The table covers 6 point defects in crystals that contain cobalt. Its columns give the density of states near the Fermi level and maximum atomic spin moment, computed with r2SCAN in the unnamed plane-wave code. The structures were relaxed beforehand with LDA.

| crystal | crystal structure | defect | DOS within 0.4 eV of the Fermi level (states/eV per atom) | max. spin moment of an atom (μB) |
|---|---|---|---|---|
| CoNiCu2 | P4mm | Au-doped, −3.6% biaxial strain in the (001) plane, cell of 36 atoms | 0.6 | 1.86 |
| Co3Pd | Pmm2 | Ni-doped, cell of 32 atoms | 0.7 | 2.01 |
| CoO | R-3m | O interstitial, cell of 29 atoms | 0.5 | 2.40 |
| Fe3CoB2 | Fmm2 | 16.7% Mn, +1.6% biaxial strain in the (010) plane | 0.6 | 2.40 |
| FeCoNi | Imm2 | Fe vacancy, cell of 26 atoms | 0.8 | 2.89 |
| Fe3CoNi8 | P2/m | Ni vacancy (site 5 of 5), cell of 23 atoms | 0.6 | 3.06 |

Sorting by density of states near the Fermi level does not sort by maximum atomic spin moment. In this set they seem unrelated. The Ni vacancy in Fe3CoNi8 has the largest maximum atomic spin moment in the table, at 3.06 μB. Au-doped CoNiCu2 has the smallest maximum atomic spin moment, at 1.86 μB. Take the averages. The 3 crystals that contain iron come to 2.78 μB in maximum atomic spin moment, and the rest to 2.09 μB.